Surface energy and mean nearest-neighbour distance in a set of films with (001) faces

This table gathers calculated surface energy and mean nearest-neighbour distance for 12 films with (001) faces. The calculations were done in UPET 0.3.1 with PET-OMAD-S.

| crystal | crystal structure | film | surface energy (J/m²) | mean nearest-neighbour distance (Å) |
|---|---|---|---|---|
| YSe(001) | rock salt | 11.4 Å | 0.5 | 2.7992 |
| Ag(001) | fcc | 6.2 Å | 1.2 | 2.8367 |
| ZrO2(001) | I4_1/amd | 5.3 Å | 1.2 | 2.0617 |
| Ta2NbC3(001) | I4/mmm | 13.5 Å | 1.6 | 2.1665 |
| Nb3N5(001) | Cmcm | 10.3 Å | 1.6 | 1.9432 |
| TaC(001) | rock salt | 11.1 Å | 1.6 | 2.1549 |
| Pd(001) | fcc | 11.6 Å | 1.8 | 2.7299 |
| HfC(001) | rock salt | 16.1 Å | 1.9 | 2.2664 |
| W2MoSi6(001) | Fmmm | 13.7 Å | 2.2 | 2.5392 |
| Ta8Au(001) | I4/mmm | 6.8 Å | 2.8 | 2.7679 |
| Ta6Mo(001) | C2/m | 14.5 Å | 2.9 | 2.7345 |
| Mo(001) | bcc | 6.3 Å | 3.5 | 2.5918 |

In this table the surface energy and the mean nearest-neighbour distance are not related in any clear way. Taking only the 3 crystals that contain molybdenum, we get a mean surface energy of 2.9 J/m². The other crystals give 1.6 J/m².